## Crystals that contain cadmium and their effective electron mass, effective hole mass and band gap

Listed here are 9 crystals that contain cadmium together with their effective electron mass, effective hole mass and band gap, each value having been calculated at the PBE+D3 level in CP2K. The atomic positions and cell shapes had been optimized beforehand with PBE.

<table>
<tr><th>crystal</th><th>electron mass (mₑ)</th><th>hole mass (mₑ)</th><th>band gap (eV)</th></tr>
<tr><td>Cd3HgSe2S2 (Cm)</td><td>0.044</td><td>0.16</td><td>0.30</td></tr>
<tr><td>Li2ZnCdP2 (R3m)</td><td>0.094</td><td>0.19</td><td>0.84</td></tr>
<tr><td>Zn3CdSe4 (Pmm2)</td><td>0.076</td><td>0.20</td><td>0.85</td></tr>
<tr><td>Zn2Cd2TeSe3 (Fmm2)</td><td>0.062</td><td>0.15</td><td>0.58</td></tr>
<tr><td>Cd6Te5Se (P31m)</td><td>0.054</td><td>0.16</td><td>0.53</td></tr>
<tr><td>Cd5SeS4 (R3m)</td><td>0.095</td><td>0.30</td><td>0.66</td></tr>
<tr><td>Zn2Cd2Te3Se (Fmm2)</td><td>0.061</td><td>0.15</td><td>0.61</td></tr>
<tr><td>Mg2ZnCdO4 (I4/mmm)</td><td>0.215</td><td>0.71</td><td>0.48</td></tr>
<tr><td>Mg2ZnCdO4 (Imm2)</td><td>0.211</td><td>0.74</td><td>0.62</td></tr>
</table>

Splitting the table into the 6 crystals that contain selenium and the remainder gives mean effective hole masses of 0.19 mₑ and 0.55 mₑ, respectively. A larger effective electron mass is usually accompanied by a larger effective hole mass in this table. An exception is Zn2Cd2TeSe3 compared with Cd3HgSe2S2. Its effective electron mass is larger: 0.062 mₑ versus 0.044 mₑ. Its effective hole mass is smaller: 0.15 mₑ versus 0.16 mₑ.